Worked example: band gaps of crystals that contain sulfur

Using PBE as implemented in FLEUR MaX-R8.1, the band gaps were calculated for 9 crystals that contain sulfur. The results are shown below. The atomic positions and cell shapes come from an earlier relaxation with LDA. The mean atomic mass is taken from the formula, not computed in the calculations.

| crystal | structure | mean atomic mass (u) | band gap (eV) |
|---|---|---|---|
| Sb4Te3S3 | Immm | 96.6 | 0.000 |
| Zn3CdTe2SeS | P3m1 | 84.3 | 0.000 |
| ZnSnS2 | P4/mmm | 62.1 | 0.000 |
| NaErS2 | R-3m | 63.6 | 0.000 |
| Pb3SeS2 | P-3m1 | 127.4 | 0.184 |
| Ge2TeS | Cm | 76.2 | 0.410 |
| GaInS3 | R3c | 56.1 | 0.607 |
| Zn6SeS5 | P3m1 | 52.6 | 1.858 |
| ZnS | wurtzite | 48.7 | 2.424 |

Here the mean atomic mass and the band gap tend to move in opposite directions. A case that runs against it is Pb3SeS2, whose mean atomic mass of 127.4 u exceeds the 62.1 u of ZnSnS2, while its band gap of 0.184 eV is larger than the value for ZnSnS2, 0.000 eV.

Measured band gaps are usually larger than those obtained with PBE.